### Crystals of space group P3m1: effective electron mass and effective hole mass

For 10 crystals of space group P3m1, the effective electron mass and effective hole mass listed here were obtained from calculations with WC, carried out in SIESTA. All structures used here were first relaxed with r2SCAN. The values of mean atomic mass are taken from the formula of each crystal and were not calculated.

| crystal | electron mass (mₑ) | hole mass (mₑ) | mean atomic mass (u) |
|---|---|---|---|
| Sc2BN3 | 0.294 | 1.83 | 24 |
| TiSiC2 | 0.882 | 0.35 | 25 |
| Al3Ga3AsP5 | 0.301 | 0.33 | 43 |
| Y3Sc2InN6 | 0.299 | 0.43 | 46 |
| ScInN2 | 0.196 | 0.53 | 47 |
| Mg4TeSe3 | 0.187 | 0.50 | 58 |
| Zn3HgS4 | 0.131 | 0.49 | 66 |
| Al2In4As5P | 0.033 | 0.09 | 77 |
| Zn4TeSe3 | 0.092 | 0.26 | 78 |
| Zn6Te3Se2S | 0.101 | 0.25 | 80 |

Crystals with a larger effective electron mass tend, on the whole, to have a lower mean atomic mass. The tendency does not hold for Al3Ga3AsP5 and Sc2BN3. With an effective electron mass of 0.301 mₑ, Al3Ga3AsP5 lies above Sc2BN3 at 0.294 mₑ, yet the mean atomic mass of Al3Ga3AsP5 is higher, with 43 u against 24 u. The same irregularity appears in the comparison of Zn6Te3Se2S with Al2In4As5P. Here the effective electron mass of Zn6Te3Se2S (0.101 mₑ) is larger than that of Al2In4As5P (0.033 mₑ), and yet the mean atomic mass of Zn6Te3Se2S is higher, 80 u against 77 u. Of the crystals in the table, TiSiC2 has the largest effective electron mass, at 0.882 mₑ, and Al2In4As5P the smallest, at 0.033 mₑ.